Here we have calculated the mean nearest-neighbour distance and formation energy for 9 crystals of three elements, using optB88-vdW as the method and VASP as the program, and collected the results in a table.

```
crystal           mean nearest-neighbour distance (Å)  formation energy (eV/atom)
GeSnO4 (I4_1md)                                  1.93                     -1.8251
AlSiS (R-3m)                                     2.34                     -0.7449
MgBe2P2 (P-3m1)                                  2.30                     -0.5760
Co2NiSi6 (Immm)                                  2.32                     -0.3595
HgPt2Te3 (P-3m1)                                 2.71                     -0.3283
Co3Pb2S2 (R-3m)                                  2.34                     -0.3024
GeSb2Te4 (R3m)                                   3.01                     -0.1225
TaVW2 (Pmmm)                                     2.74                     -0.0620
TaNbW2 (C2/m)                                    2.80                     -0.0562
```

Reading down the column, we find that the mean nearest-neighbour distance is largest for GeSb2Te4, at 3.01 Å, and smallest for GeSnO4, at 1.93 Å. The mean nearest-neighbour distance and the formation energy generally go up together here: where the mean nearest-neighbour distance is larger, the formation energy is usually higher too. We should not expect the rule to hold for every pair. For AlSiS and Co2NiSi6, the mean nearest-neighbour distance values are 2.34 Å and 2.32 Å, so AlSiS has the larger one, but the formation energy values are -0.7449 eV/atom and -0.3595 eV/atom, and the formation energy of AlSiS is lower.